The table collects AM05 results from Elk for the densities of states near the Fermi level of 10 crystals that contain arsenic. We use crystal structures that were previously relaxed with PBEsol. The calculations do not produce the mean atomic mass, which follows from the chemical formula. The results do not reveal which of these crystals can be produced. Several of them remain purely theoretical.

```
crystal,structure,mean atomic mass (u),DOS within 0.2 eV of the Fermi level (states/eV per atom)
ScTaIn2As2,F222,101,0.5
ScTaCd2As2,F222,100,0.8
SnAs,rock salt,97,0.3
TaSiAs,P4/nmm,95,0.2
ScTaGa2As2,F222,86,0.4
AlBiAsP,P3m1,85,0.1
NbAs,rock salt,84,0.9
ScTaAl2As2,F222,72,0.4
MoSiAs,P4/nmm,66,0.6
AlBSbAs,P3m1,59,0.2
```

With 0.9 states/eV per atom, NbAs tops the table in density of states near the Fermi level, and AlBiAsP comes last with 0.1 states/eV per atom. The density of states near the Fermi level and the mean atomic mass show no clear relation in this table. For the 3 crystals that contain aluminium, we find a mean density of states near the Fermi level of 0.2 states/eV per atom. The remaining crystals average 0.5 states/eV per atom.